**Calculated density and mean nearest-neighbour distance of crystals of three elements**

Calculations with MACE-MPA-0+D3(BJ) in MACE 0.3.16 gave the density and mean nearest-neighbour distance shown here. The set covers 9 crystals of three elements.

```
crystal,structure,density (g/cm³),mean nearest-neighbour distance (Å)
MgTiO3,C2/m,3.8,1.90
SrTiO3,P6_3/mmc,4.9,2.09
Mo4SeS7,Cm,5.3,2.42
Mo2SeS3,Pm,5.6,2.43
ZnCd3O4,P-43m,6.3,2.08
ScInN2,R-3m,6.6,2.26
TaBO4,I4_1/amd,7.9,1.57
W4Se7S,P3m1,9.0,2.52
LuTaO4,P-42_1m,9.1,2.01
```

Plotted against the mean nearest-neighbour distance, the density shows no clear pattern. The density is highest for LuTaO4 and lowest for MgTiO3. The two values are 9.1 g/cm³ and 3.8 g/cm³.